Effective hole mass and band gap of crystals of three elements

For 10 crystals of three elements, the effective hole mass and band gap were calculated at the GLLB-SC level in GPAW. The results are tabulated below. The structures were not relaxed in these runs. They had been relaxed earlier with PBE. No calculation was needed for the mean atomic mass, which followed from the formula.

| crystal | mean atomic mass (u) | hole mass (mₑ) | band gap (eV) |
|---|---|---|---|
| Si3GeO8 (C2) | 23.74 | 2.931 | 8.07 |
| HfNF (Pmn2_1) | 70.50 | 1.153 | 4.81 |
| Ca3Se2S (P3m1) | 51.71 | 0.781 | 4.13 |
| TiGeO4 (Pmmm) | 30.75 | 2.563 | 3.19 |
| ZnGeO3 (R3c) | 37.20 | 3.155 | 2.96 |
| Al5GaAs6 (Pmm2) | 54.51 | 0.250 | 2.52 |
| CaPbS2 (P4/mmm) | 77.85 | 0.152 | 1.43 |
| Ga2AsP (R3m) | 61.34 | 0.154 | 1.40 |
| Al2SbP (R3m) | 51.67 | 0.256 | 1.24 |
| Ge2TeS (Pm) | 76.23 | 0.495 | 0.65 |

Of all entries, ZnGeO3 had the largest effective hole mass (3.155 mₑ) and CaPbS2 the smallest (0.152 mₑ). In most cases, the crystals with the higher mean atomic mass showed the smaller effective hole mass. The trend did not hold for HfNF compared with Al2SbP. Although HfNF had the higher mean atomic mass (70.50 u versus 51.67 u), its effective hole mass (1.153 mₑ) was larger than that of Al2SbP (0.256 mₑ). Averaged over the 3 crystals that contain oxygen, the effective hole mass was 2.883 mₑ. For the rest it was 0.463 mₑ.